Calculated gap between filled and empty levels, outward shift of the neighbours and defect formation energy of point defects in crystals that contain tungsten

This table contains calculated gap between filled and empty levels, outward shift of the neighbours and defect formation energy for 15 point defects in crystals that contain tungsten. Method: rev-vdW-DF2. Code: VASP 6.6.1.

```
crystal	crystal structure	defect	gap between filled and empty levels (eV)	mean outward shift of neighbours (Å)	defect formation energy (eV)
W3MoTe4Se4	P3m1	W-on-Te antisite (site 2 of 4), cell of 36 atoms	0.00	-0.2	4.130
W3MoTeSe7	P3m1	Mo-on-Se antisite (site 5 of 7), cell of 36 atoms	0.00	-0.2	4.865
WTe2	P6_3/mmc	Te vacancy, +2.4% biaxial strain in the (0001) plane, cell of 23 atoms	0.27	-0.2	3.223
W4Te3Se5	Pm	Te vacancy (site 2 of 3), cell of 23 atoms	0.42	-0.1	2.617
W3MoSe8	P-6m2	Se vacancy (site 1 of 4), cell of 35 atoms	0.69	-0.1	3.053
WMo3Te8	Pmm2	Mo vacancy (site 3 of 3), cell of 23 atoms	0.00	-0.1	3.034
W3MoSe4S4	Pmm2	W-on-S antisite (next to 1 Mo and 2 W), cell of 24 atoms	0.00	-0.1	6.335
WMo3Te3Se5	P3m1	Se-on-Te antisite (site 1 of 3), cell of 36 atoms	0.45	-0.1	-0.838
W2Se3S	P-3m1	W vacancy (next to 6 Se), cell of 35 atoms	0.00	0.0	4.783
W2TeSeS2	P3m1	Se-on-Te antisite, cell of 24 atoms	0.57	0.0	-1.031
W3MoSe5S3	P3m1	S vacancy (site 2 of 3), cell of 35 atoms	0.05	0.0	3.679
W3MoTe8	Pmm2	Mo-on-W antisite (site 2 of 3), cell of 24 atoms	0.78	0.0	-0.624
WMoTe4	P-6m2	Mo-on-W antisite, cell of 24 atoms	0.75	0.0	-0.627
WTeSe	P3m1	Te-on-Se antisite (site 3 of 4), cell of 36 atoms	0.45	0.1	0.700
W2TeS3	P3m1	Te-on-W antisite (next to 6 S), cell of 24 atoms	0.00	0.1	5.503
```

Crystals with a higher defect formation energy tend to have a smaller gap between filled and empty levels. Counter to this, the S vacancy in W3MoSe5S3 combines a higher defect formation energy than the Mo vacancy in WMo3Te8 (3.679 eV against 3.034 eV) with a larger gap between filled and empty levels (0.05 eV against 0.00 eV). Although the Se vacancy in W3MoSe8 and the Mo vacancy in WMo3Te8 nearly agree in defect formation energy, at 3.053 eV and 3.034 eV, their values of gap between filled and empty levels are distinct: 0.69 eV and 0.00 eV. Each defect is neutral, and its energy counts the exchanged atoms against the pure elements.